**Crystals of space group P-62m that contain gallium: calculated formation energies**

This table gives the formation energies of 11 crystals of space group P-62m that contain gallium, as obtained from PBEsol calculations carried out in VASP. The mean atomic mass in the table is not a result of the calculations. It follows directly from the chemical formula.

| crystal | formation energy (eV/atom) | mean atomic mass (u) |
|---|---|---|
| GaNi6Si2 | -0.512 | 53.1 |
| VGaP | -0.286 | 50.5 |
| Ga2InAu3C3 | 0.607 | 97.9 |
| Mg2Be9Ga | 0.350 | 16.6 |
| LaGaPt | -1.024 | 134.6 |
| TiGaP | -0.516 | 49.5 |
| GaPd2 | -0.607 | 94.2 |
| Ga2InHg3C3 | 0.728 | 99.1 |
| NbGaP | -0.366 | 64.5 |
| TaGaP | -0.251 | 93.9 |
| Ga2InTl3C3 | 0.779 | 100.4 |

The highest formation energy in the table belongs to Ga2InTl3C3, with 0.779 eV/atom, and the lowest formation energy to LaGaPt, with -1.024 eV/atom. No clear trend links the formation energy to the mean atomic mass in this table. The formation energy goes up at some steps and down at others in the series VGaP -0.286 eV/atom, NbGaP -0.366 eV/atom, TaGaP -0.251 eV/atom, in which one element moves down its group while the rest stays the same.

It should be kept in mind that such calculations cannot tell whether every one of these crystals can actually be made. Some are known only on paper.